# Table of Debye temperature, elastic constant C44 and mean nearest-neighbour distance for crystals with the half-Heusler structure

Below are the Debye temperature, elastic constant C44 and mean nearest-neighbour distance of 8 crystals with the half-Heusler structure. All values were calculated with HSE06, using VASP.

```
crystal  elastic Debye temperature (K)  C44 (GPa)  mean nearest-neighbour distance (Å)
NbRuBi                          286.31       52.6                                 2.70
TaIrSn                          313.82       96.0                                 2.67
TaIrGe                          330.29      114.0                                 2.59
TaIrSi                          361.24      123.8                                 2.55
NbRuAs                          397.34       93.6                                 2.55
LiMgAs                          443.83       40.9                                 2.67
NbCoGe                          499.74      113.1                                 2.44
NbCoSi                          576.71      122.7                                 2.41
```

In most cases, a crystal whose mean nearest-neighbour distance is larger has a lower Debye temperature. An exception: LiMgAs, with a larger mean nearest-neighbour distance than TaIrSi (2.67 Å against 2.55 Å), has a Debye temperature of 443.83 K, which is higher than the 361.24 K of TaIrSi. The largest mean nearest-neighbour distance belongs to NbRuBi (2.70 Å), the smallest mean nearest-neighbour distance to NbCoSi (2.41 Å). The mean nearest-neighbour distance increases at every step along TaIrSi 2.55 Å, TaIrGe 2.59 Å, TaIrSn 2.67 Å, where only one element changes down a group.